## Lattice parameter c and lattice parameter b across crystals of space group Pmmn that contain arsenic

The lattice parameter c and lattice parameter b of 6 crystals of space group Pmmn that contain arsenic were calculated with PET-OMAD-S in UPET and are gathered in the table that follows.

| crystal | c (Å) | b (Å) |
|---|---|---|
| ScTaZnAs | 7.903 | 5.2516 |
| ScTaAlAs | 8.302 | 5.2963 |
| MgScTaAs | 8.970 | 5.3054 |
| ScTaCdAs | 8.494 | 5.4135 |
| ScTaInAs | 8.525 | 5.4842 |
| TaAsP | 6.794 | 8.1487 |

Of the crystals in the table, TaAsP has the largest lattice parameter b, at 8.1487 Å, and ScTaZnAs has the smallest, at 5.2516 Å. The lattice parameter c and the lattice parameter b show no clear relation in this table.